## Elastic constant C11 and shear modulus of crystals that contain magnesium

Let's look at 13 crystals that contain magnesium. We use VASP with PBEsol to calculate their elastic constant C11 and shear modulus, and the table sums them up.

\begin{tabular}{lrr}
\hline
crystal & C11 (GPa) & shear modulus (GPa) \\
\hline
MgZnAl4O8 (F-43m) & 280.3 & 101.5 \\
MgAlInO4 (R3m) & 255.5 & 67.3 \\
MgSnN2 (P3m1) & 215.8 & 56.9 \\
MgAl3Si8 (R-3m) & 156.5 & 47.0 \\
MgAlAg2 (Heusler) & 112.0 & 35.3 \\
MgSnSeS (R3m) & 101.3 & 31.2 \\
MgZnSe2 (R3m) & 87.8 & 19.9 \\
Rb2MgF4 (I4/mmm) & 87.5 & 22.8 \\
Mg2AlAgS4 (I-42m) & 81.9 & 19.4 \\
Mg3Be (P6\_3/mmc) & 81.2 & 25.5 \\
MgZnCdSe3 (P3m1) & 80.6 & 17.7 \\
Mg3Ni (Cu3Au type) & 78.5 & 31.5 \\
Mg2Cd3Te5 (I-4m2) & 60.8 & 12.9 \\
\hline
\end{tabular}

If we compare any two crystals, the one with the higher elastic constant C11 most often has the higher shear modulus as well. One exception shows up with MgZnSe2 and Mg3Ni: MgZnSe2 has the higher elastic constant C11 (87.8 GPa against 78.5 GPa), and still its shear modulus is lower, 19.9 GPa against 31.5 GPa.